For each of 7 crystals that contain nickel the table gives net spin moment per atom and Fermi velocity from LDA calculations run in Quantum ESPRESSO 7.5. Before the property calculations, each structure was relaxed with PBEsol.

| crystal | structure | net moment per atom (μB) | mean Fermi velocity (×10⁵ m/s) |
|---|---|---|---|
| NiCu2Ru | P4/mmm | 0.360 | 2.1 |
| FeNi2Pd | R3m | 1.051 | 2.6 |
| FeCoNi2 | I-4m2 | 1.349 | 2.7 |
| FeCoNiPt | Pmmm | 1.385 | 3.5 |
| Co2NiCu | I4/mmm | 0.958 | 2.7 |
| Fe2NiPt | P4/mmm | 1.579 | 4.0 |
| CoNi2Cu | I-4m2 | 0.692 | 2.5 |

Of all entries, Fe2NiPt reaches the largest net spin moment per atom, 1.579 μB, while NiCu2Ru has the smallest net spin moment per atom, 0.360 μB. A larger net spin moment per atom generally goes with a higher Fermi velocity here, though not in every case.

An exception: FeNi2Pd has a larger net spin moment per atom than Co2NiCu (1.051 μB against 0.958 μB), yet its Fermi velocity is lower (2.6 ×10⁵ m/s against 2.7 ×10⁵ m/s). Averaged over the 4 crystals that contain iron, the net spin moment per atom is 1.341 μB, against 0.670 μB for the rest.